We report the defect formation energy, maximum shift of a host atom and outward shift of the neighbours of 18 point defects in crystals that contain indium. Each value was calculated with PET-MAD-S 1.6, as implemented in UPET.

| crystal | crystal structure | defect | defect formation energy (eV) | max. shift of a host atom (Å) | mean outward shift of neighbours (Å) |
|---|---|---|---|---|---|
| Sc2AlInN4 | Pmmm | In vacancy, cell of 31 atoms | 4.06 | 0.2 | 0.1 |
| Al2GaInSe6 | Pm | Se vacancy (site 5 of 6), cell of 29 atoms | 4.03 | 0.9 | 0.0 |
| InAgTeSe | I2_12_12_1 | In vacancy, cell of 31 atoms | 3.06 | 0.6 | -0.3 |
| In8As5P3 | Pm | As vacancy (site 2 of 5), cell of 31 atoms | 2.73 | 0.7 | -0.2 |
| Al2InSb3 | I-4m2 | In vacancy, cell of 29 atoms | 2.61 | 0.5 | -0.4 |
| GaIn3Sb3P | Pmm2 | Sb vacancy (site 2 of 3), cell of 31 atoms | 2.12 | 0.7 | -0.2 |
| AlIn5Pt3 | P3m1 | Al vacancy, cell of 35 atoms | 1.85 | 0.3 | 0.2 |
| AlGa3InSb5 | Imm2 | Al-on-Sb antisite (site 5 of 5), cell of 30 atoms | 1.69 | 0.2 | -0.2 |
| In2CuAgTe2Se2 | C2 | In-on-Te antisite, cell of 32 atoms | 1.56 | 0.8 | -0.1 |
| GaIn2Te3 | P-3m1 | Te-on-In antisite, cell of 24 atoms | 1.18 | 0.1 | 0.1 |
| LaIn5Ir | P4/mmm | Ir-on-In antisite (12-fold site), cell of 28 atoms | 0.93 | 0.2 | -0.1 |
| InCuSe2 | I-42d | In-on-Cu antisite, cell of 32 atoms | 0.85 | 0.2 | 0.2 |
| In2Au2BiSb | P-4m2 | In vacancy (site 1 of 2), cell of 23 atoms | 0.82 | 0.2 | 0.1 |
| GaIn2As2N | P3m1 | In-on-Ga antisite, cell of 24 atoms | 0.70 | 0.1 | 0.1 |
| In2Ag9Au | P4/mmm | Ag vacancy (site 1 of 4), cell of 23 atoms | 0.66 | 0.1 | 0.0 |
| Li2InPd | F-43m | In-on-Li antisite (next to 4 In and 4 Li), cell of 32 atoms | 0.48 | 0.1 | 0.1 |
| Ga2In4Se5S | – | Ga-on-In antisite (site 2 of 4), sheet, cell of 36 atoms | -0.04 | 0.2 | -0.2 |
| GaIn2As2P | P3m1 | As-on-P antisite, cell of 24 atoms | -0.12 | 0.1 | 0.1 |

A higher defect formation energy is, in most cases, accompanied by a larger maximum shift of a host atom. The trend does not hold for the In vacancy in Sc2AlInN4 and the In-on-Te antisite in In2CuAgTe2Se2. Although the defect formation energy of the In vacancy in Sc2AlInN4 is higher (4.06 eV compared with 1.56 eV), its maximum shift of a host atom is smaller, at 0.2 Å against 0.8 Å. The Te-on-In antisite in GaIn2Te3 and the Ga-on-In antisite in Ga2In4Se5S likewise do not follow the tendency. The defect formation energy is higher for the Te-on-In antisite in GaIn2Te3 (1.18 eV) than for the Ga-on-In antisite in Ga2In4Se5S (-0.04 eV), whereas the maximum shift of a host atom is smaller for the Te-on-In antisite in GaIn2Te3 (0.1 Å) than for the Ga-on-In antisite in Ga2In4Se5S (0.2 Å). Of the crystals in the table, the In vacancy in Sc2AlInN4 has the highest defect formation energy (4.06 eV) and the As-on-P antisite in GaIn2As2P the lowest defect formation energy (-0.12 eV). Defect energies are for neutral defects, with atoms exchanged with the pure elements.